This entry gives formation energy, minimum direct gap and volume per atom for 9 crystals that contain lithium. The values come from PBEsol calculations in VASP.

| crystal | formation energy (eV/atom) | minimum direct gap (eV) | volume per atom (Å³) |
|---|---|---|---|
| Li2WGeO6 (P4/m) | -2.00 | 2.3 | 10.12 |
| LiSnNO (Pca2_1) | -1.01 | 1.5 | 12.95 |
| RbLi2CuO2 (I4mm) | -1.29 | 3.0 | 13.64 |
| LiLaO2 (P6_3/mmc) | -2.80 | 3.3 | 17.50 |
| LiHgAs3O6 (R3) | -1.16 | 2.1 | 18.95 |
| LiAsSe2 (Cc) | -0.56 | 0.6 | 20.68 |
| LiInSe2 (I4_1/amd) | -0.77 | 1.0 | 21.49 |
| Li2SnTe3 (Imm2) | -0.53 | 0.5 | 31.59 |
| Cs2LiInBr6 (P4/mmm) | -1.48 | 0.6 | 32.84 |

Formation energy and minimum direct gap tend to move in opposite directions. Where the formation energy is higher, the minimum direct gap is mostly smaller. Compare LiSnNO with Cs2LiInBr6. LiSnNO has the higher formation energy (-1.01 eV/atom against -1.48 eV/atom), but its minimum direct gap is larger (1.5 eV against 0.6 eV).